Calculated values of formation energy, mean nearest-neighbour distance and band gap for crystals that contain oxygen

We calculated the formation energy, mean nearest-neighbour distance and band gap of 15 crystals that contain oxygen with r2SCAN, running the unnamed code, and the values are set out in the table below. Unlike the other columns, the mean atomic mass was not calculated but taken from the chemical formula.

| crystal | structure | mean atomic mass (u) | formation energy (eV/atom) | mean nearest-neighbour distance (Å) | band gap (eV) |
|---|---|---|---|---|---|
| BaSrPb2O6 | P4/mmm | 73.53 | −1.86 | 2.298 | 0.0 |
| BaSrZrSnO6 | F-43m | 53.09 | −3.04 | 2.231 | 5.0 |
| Ba2NbPbO6 | Amm2 | 67.08 | −2.59 | 2.137 | 0.0 |
| SrTi2PbO6 | P4/mmm | 48.65 | −2.99 | 2.118 | 2.3 |
| Cu8Se3O | F-43m | 63.44 | 0.02 | 2.074 | 1.4 |
| Zr3HfO8 | P-4m2 | 48.35 | −3.73 | 2.070 | 4.7 |
| Zr2HfTiO8 | P-4m2 | 44.73 | −3.56 | 2.024 | 2.7 |
| ZrTiO4 | Cmmm | 33.85 | −3.46 | 1.989 | 2.5 |
| TiTa2CrO8 | Imm2 | 49.15 | −3.00 | 1.970 | 0.3 |
| Nb2VWO8 | Cmm2 | 45.72 | −2.62 | 1.966 | 0.0 |
| AlBiO3 | R3c | 56.79 | −2.26 | 1.955 | 3.5 |
| Ca2SiO4 | I4/mmm | 24.61 | −3.17 | 1.941 | 4.9 |
| VWO4 | I-4m2 | 49.80 | −2.25 | 1.935 | 0.0 |
| LiNbSbHO6 | R3 | 31.86 | −1.88 | 1.745 | 3.2 |
| TiVP4O14 | P1 | 22.33 | −2.55 | 1.562 | 0.7 |

The largest mean nearest-neighbour distance in the table was that of BaSrPb2O6, 2.298 Å, and the smallest was that of TiVP4O14, 1.562 Å. As a tendency, the mean atomic mass increased along with the mean nearest-neighbour distance across the table. This did not hold for Zr3HfO8 and AlBiO3. The mean nearest-neighbour distance of Zr3HfO8 was larger (2.070 Å against 1.955 Å), while its mean atomic mass was lower (48.35 u against 56.79 u). With a mean nearest-neighbour distance of 1.970 Å for TiTa2CrO8 and 1.941 Å for Ca2SiO4, the two were almost equal in this respect, yet their mean atomic mass differed clearly, at 49.15 u against 24.61 u.